### Calculated minimum direct gaps across crystals that contain niobium

Here are 14 crystals that contain niobium with their minimum direct gaps. None of these numbers were measured. They come from PBE calculations run in CP2K. The atom positions and cell shapes come from an earlier relaxation with PBEsol. The mean atomic mass is simply worked out from the chemical formula, not from the calculations.

```
crystal	minimum direct gap (eV)	mean atomic mass (u)
Li7NbO6 (R3)	4.1	17
Y2TaNbO8 (C2)	3.9	48
MgNb2O6 (Pbcn)	3.7	34
LiNbO3 (R3c)	3.6	30
LiNbO3 (Pna2_1)	3.1	30
KNbO3 (R3m)	3.0	36
NaNbO3 (Pm)	2.9	33
Ba3Nb2PbO9 (P6_3/mmc)	2.8	63
LaNbO4 (Cmmm)	2.4	49
Li2TaNbO6 (P4/mmm)	2.1	38
LaNbPb2O6 (Pmm2)	2.1	74
CsNb2SbO7 (P4/mmm)	2.0	50
NbSi2BiO8 (I-4m2)	1.0	41
Ta3NbSe10 (Pm)	0.8	102
```

Sort the crystals by minimum direct gap, and the mean atomic mass mostly falls as you go. Not every crystal fits. Y2TaNbO8 has a larger minimum direct gap than NaNbO3, 3.9 eV against 2.9 eV. Yet its mean atomic mass is higher, 48 u against 33 u. Likewise, compare Ba3Nb2PbO9 with NbSi2BiO8. The minimum direct gap is 2.8 eV for Ba3Nb2PbO9 and 1.0 eV for NbSi2BiO8. The mean atomic mass is 63 u for Ba3Nb2PbO9 and 41 u for NbSi2BiO8. Here the crystal with the larger minimum direct gap has the mean atomic mass that is higher. At the top for minimum direct gap stands Li7NbO6, with 4.1 eV. At the bottom stands Ta3NbSe10, with 0.8 eV. Not every crystal here may be possible to make. Calculations of this kind cannot settle that, and some of these crystals exist only on paper.